For 15 crystals that contain iron, we calculated the Debye temperature and longitudinal speed of sound with SevenNet-l3i5, using SevenNet. The results are collected in the table below.

| crystal | structure | elastic Debye temperature (K) | longitudinal speed of sound (km/s) |
|---|---|---|---|
| FeSnPb | Ima2 | 162.6 | 3.30 |
| Fe2Sn3Pb | Fmm2 | 175.1 | 3.26 |
| Fe2Co5NiPt8 | I-42m | 258.4 | 4.32 |
| Fe2SiGe3 | I4mm | 340.5 | 5.25 |
| BaSr2CdFe2O6 | Cm | 363.2 | 4.93 |
| HfFeNiSi2 | Cccm | 372.0 | 5.65 |
| InFe3C | Pm-3m | 373.1 | 6.22 |
| Fe2NiIr | P2/m | 373.9 | 5.65 |
| MnFeCo2Ni2Pd2 | Pmmm | 392.8 | 5.23 |
| Fe3NiO4 | Pm-3m | 392.9 | 5.71 |
| FeCoNi | Imm2 | 417.7 | 5.93 |
| FeRu | C2/m | 442.5 | 6.18 |
| FeCoNi2 | Pmmm | 462.7 | 5.91 |
| FeCoNi2B4 | Pm | 576.1 | 7.25 |
| Cr3FeCoMoB4 | Pm | 661.6 | 7.95 |

At the top end of the longitudinal speed of sound values sits Cr3FeCoMoB4 with 7.95 km/s. At the bottom end is Fe2Sn3Pb with 3.26 km/s. As a rule, though not a strict one, the Debye temperature increases along with the longitudinal speed of sound. One departure concerns InFe3C and Fe3NiO4. With 6.22 km/s, InFe3C has a higher longitudinal speed of sound than Fe3NiO4 with 5.71 km/s, but its Debye temperature is lower: 373.1 K compared with 392.9 K.